# Calculated band gap, surface energy and electron affinity of films that contain tellurium

This table gives calculated values of the band gap, surface energy and electron affinity for 11 films that contain tellurium. The calculations were carried out with PBE in SIESTA.

```
crystal,crystal structure,film,band gap (eV),surface energy (J/m²),electron affinity (eV)
HgTe(10-10),P3_121,6.8 Å,0.9,0.258,3.830
Sn4PbTe4Se(110),I4mm,9.6 Å,0.5,0.170,3.845
Na2Au2TeSe(010),Amm2,7.0 Å,1.6,0.210,3.382
MgZn3Te2S2(11-20),P3m1,8.3 Å,2.2,0.271,3.270
HfGeTe4(110),Cmc2_1,11.5 Å,0.5,0.520,4.169
Cd4HgTe5(100),Imm2,4.7 Å,2.0,0.204,3.252
MgZnTe2(11-20),P3m1,11.2 Å,2.3,0.275,3.162
Be3CdTe2S2(11-20),R3m,9.8 Å,1.8,0.309,3.511
PbTe(110),rock salt,9.3 Å,1.0,0.253,3.727
In2TeC(11-20),R3m,8.0 Å,0.7,0.432,4.064
Pb4TeS3(100),C2/m,14.2 Å,1.3,0.453,3.918
```

A larger electron affinity usually goes together with a smaller band gap in this table. The comparison of Pb4TeS3(100) with HgTe(10-10) runs against this pattern. Although Pb4TeS3(100) has a larger electron affinity (3.918 eV versus 3.830 eV), its band gap of 1.3 eV is larger than that of HgTe(10-10) (0.9 eV). The 3 crystals that contain sulfur have a mean band gap of 1.8 eV, compared with 1.2 eV for the others.